## A computational survey of defect formation energy and outward shift of the neighbours in oxygen vacancies in crystals that contain oxygen

This table collects PBEsol results for the defect formation energy and outward shift of the neighbours of 10 oxygen vacancies in crystals that contain oxygen. I performed the calculations with VASP.

| crystal | crystal structure | defect | defect formation energy (eV) | mean outward shift of neighbours (Å) |
|---|---|---|---|---|
| TiIr2WO8 | Cmm2 | O vacancy (site 2 of 4), cell of 23 atoms | 3.7 | -0.341 |
| SnSiO4 | Cmmm | O vacancy (4-fold site), +1.5% biaxial strain in the (010) plane, cell of 23 atoms | 3.8 | -0.212 |
| Zn2Al3InO8 | Cm | O vacancy (site 5 of 8), cell of 27 atoms | 4.3 | -0.086 |
| ZrTi2GeO8 | Cm | O vacancy (site 3 of 8), cell of 35 atoms | 5.0 | -0.097 |
| Si3GeO8 | Cmmm | O vacancy (site 2 of 3), cell of 23 atoms | 5.4 | -0.066 |
| Ti3NbO8 | Cmmm | O vacancy (site 3 of 3), cell of 23 atoms | 5.4 | 0.336 |
| KTaO3 | cubic perovskite | O vacancy, cell of 34 atoms | 6.0 | 0.134 |
| ZrO2 | Pca2_1 | O vacancy (4-fold site), cell of 23 atoms | 6.0 | 0.002 |
| ZrHf3O8 | Pmm2 | O vacancy (site 3 of 6), cell of 23 atoms | 6.2 | -0.073 |
| AlInO3 | P6_3/mmc | O vacancy (3-fold site), cell of 29 atoms | 6.3 | 0.005 |

As a rule, though not without exceptions, the crystals with a higher defect formation energy are also those whose outward shift of the neighbours is larger. An exception is found for the O vacancy in ZrHf3O8 and the O vacancy in Ti3NbO8: the defect formation energy of the O vacancy in ZrHf3O8 is higher (6.2 eV against 5.4 eV), yet its outward shift of the neighbours is smaller (-0.073 Å against 0.336 Å). The O vacancy in AlInO3 shows the highest defect formation energy in the table, 6.3 eV, while the O vacancy in TiIr2WO8 shows the lowest, 3.7 eV.

I consider neutral defects only, with energies taken relative to the pure elements as the reservoirs for exchanged atoms.